The maximum atomic spin moment and distance to the site's neighbours of point defects in crystals that contain manganese

The 16 point defects in crystals that contain manganese in the table below are compared by their maximum atomic spin moment and distance to the site's neighbours. Every entry is a calculated value, obtained with PBEsol as implemented in the unnamed plane-wave code.

```
crystal	crystal structure	defect	max. spin moment of an atom (μB)	mean distance to neighbours (Å)
LiMg6MnO8	P4/mmm	H-doped, cell of 32 atoms	3.565	2.1907
MnPt5P	P4/mmm	Co-doped, cell of 28 atoms	3.926	2.2693
MnFeNi5Pt	Immm	Co-doped, cell of 32 atoms	3.118	2.4666
MnCo2Sn	Heusler	Ga-doped, cell of 32 atoms	3.190	2.4743
MnFeNi2	Pmmm	Cu-doped, cell of 32 atoms	2.850	2.4971
MnCoGe2	P6/mmm	Ir-doped, cell of 36 atoms	1.857	2.5459
MnFe3Ni2Pt2	Pmmm	Cu-doped, cell of 32 atoms	2.917	2.5460
MnFe2Ni5Pd4	Pmm2	5% Co	3.425	2.5536
MnTe2	Pa-3	As-doped, cell of 24 atoms	2.970	2.6037
Mn4Si3Ge	R3	8.33% As	1.121	2.6183
Mn5Si3	P6_3/mcm	16.7% Sb	3.168	2.6416
MnRhSb	half-Heusler	In-doped, cell of 24 atoms	3.706	2.6424
MnAlGe	P4/nmm	In-doped, cell of 24 atoms	1.935	2.6970
MnPd2	Pnma	Cr-doped, cell of 24 atoms	3.755	2.7126
Zr3Mn2Ga6	Pmmn	8.33% Ge	2.021	2.7224
Mn3Cd2Te5	R3m	In-doped, cell of 30 atoms	4.291	2.8872
```

The spread in distance to the site's neighbours is bounded by H-doped LiMg6MnO8, at 2.1907 Å, and In-doped Mn3Cd2Te5, at 2.8872 Å. Knowing the maximum atomic spin moment of one of these crystals says little about its distance to the site's neighbours.